# Survey of minimum direct gaps across crystals of two elements

For 13 crystals of two elements, the minimum direct gaps were calculated with PBE using FLEUR, and the results are collected in the table below. Structural relaxation was carried out separately, with LDA, before the present calculations were run. Of the quantities tabulated, only the mean atomic mass is obtained from the formula rather than calculated.

| crystal | structure | minimum direct gap (eV) | mean atomic mass (u) |
|---|---|---|---|
| LiF | wurtzite | 8.158 | 13 |
| SiO2 | rutile | 5.678 | 20 |
| BeSe | zinc blende | 4.615 | 44 |
| ZrO2 | fluorite | 3.977 | 41 |
| MgO | zinc blende | 3.800 | 20 |
| MgO | P6_3/mmc | 3.588 | 20 |
| CeO2 | rutile | 2.371 | 57 |
| AlSb | zinc blende | 1.637 | 74 |
| PbTe | P6_3/mmc | 1.039 | 167 |
| SnC | zinc blende | 0.914 | 65 |
| ZnO | wurtzite | 0.867 | 41 |
| PbTe | rock salt | 0.647 | 167 |
| SnSe2 | Fd-3m | 0.399 | 92 |

Crystals with a larger minimum direct gap tend, on the whole, to have a lower mean atomic mass. One departure from the trend involves BeSe and MgO (P6_3/mmc). The minimum direct gap is 4.615 eV for BeSe and 3.588 eV for MgO (P6_3/mmc), whereas the mean atomic mass is 44 u and 20 u respectively, so the mean atomic mass of BeSe is higher despite its larger minimum direct gap. The comparison of AlSb with ZnO gives a further counter-example. The minimum direct gap of AlSb is larger (1.637 eV versus 0.867 eV), yet its mean atomic mass is higher, at 74 u as opposed to 41 u. The largest minimum direct gap in the table belongs to LiF (8.158 eV). The smallest minimum direct gap belongs to SnSe2 (0.399 eV).